**Computed mean nearest-neighbour distance and band gap for films with (001) faces that contain oxygen**

The table lists the mean nearest-neighbour distance and band gap of 11 films with (001) faces that contain oxygen, calculated with PBEsol in Quantum ESPRESSO 7.5.

\begin{tabular}{lrrrr}
\hline
crystal & crystal structure & film & mean nearest-neighbour distance (Å) & band gap (eV) \\
\hline
NaLiV2O6(001) & C2/c & 10.7 Å & 1.78 & 3.086 \\
Al2Ge2O7(001) & C2/c & 4.6 Å & 1.70 & 3.309 \\
Ca2CuO3(001) & Immm & 12.0 Å & 2.05 & 0.000 \\
Sr2CuO3(001) & Immm & 12.5 Å & 2.12 & 0.000 \\
RuO2(001) & rutile & 6.2 Å & 1.86 & 0.000 \\
SbO2(001) & C2/c & 9.1 Å & 1.97 & 0.000 \\
TiGeO4(001) & I4\_1/a & 5.1 Å & 1.81 & 2.866 \\
LiAlO2(001) & P4\_12\_12 & 6.3 Å & 1.74 & 3.853 \\
SrRuO3(001) & Pnma & 11.1 Å & 2.04 & 0.000 \\
TiO2(001) & P2\_1/c & 7.4 Å & 1.83 & 2.911 \\
Ba2ZrO4(001) & I4/mmm & 6.7 Å & 2.31 & 2.721 \\
\hline
\end{tabular}

Most crystals with a larger mean nearest-neighbour distance show a smaller band gap. An exception appears when Ba2ZrO4(001) is compared with RuO2(001). With a mean nearest-neighbour distance of 2.31 Å against 1.86 Å, Ba2ZrO4(001) has the larger mean nearest-neighbour distance, while its band gap (2.721 eV) is larger than that of RuO2(001) (0.000 eV).